Calculated longitudinal speed of sound, elastic constant C11, elastic constant C12 and transverse speed of sound are given for 10 crystals of space group Im-3m. The calculations were done with PET-OMat-S in UPET.

| crystal | longitudinal speed of sound (km/s) | C11 (GPa) | C12 (GPa) | transverse speed of sound (km/s) |
|---|---|---|---|---|
| Cd7Pd3 | 2.871 | 79.00 | 52 | 0.852 |
| NiAu4 | 3.198 | 125.67 | 104 | 1.376 |
| AgSe3 | 3.744 | 114.80 | 51 | 1.553 |
| CoW7 | 4.941 | 399.55 | 211 | 2.611 |
| Ga4Fe | 4.797 | 142.21 | 60 | 2.649 |
| Zr4Ni7Ge6 | 5.395 | 225.02 | 118 | 2.743 |
| V3Mo5 | 6.053 | 378.84 | 154 | 2.845 |
| Al4RhIr3 | 5.423 | 318.85 | 168 | 2.894 |
| Al4RhRu3 | 6.446 | 299.91 | 141 | 3.562 |
| LiMg4B3N6 | 8.115 | 198.99 | 43 | 4.538 |

On the whole, the transverse speed of sound is higher in crystals whose longitudinal speed of sound is higher. The trend is not without exceptions. One exception is CoW7 compared with Ga4Fe: CoW7 has the higher longitudinal speed of sound of the two (4.941 km/s against 4.797 km/s), yet its transverse speed of sound is lower (2.611 km/s against 2.649 km/s). At the top of the range in transverse speed of sound stands LiMg4B3N6, with 4.538 km/s. At the bottom stands Cd7Pd3, with 0.852 km/s.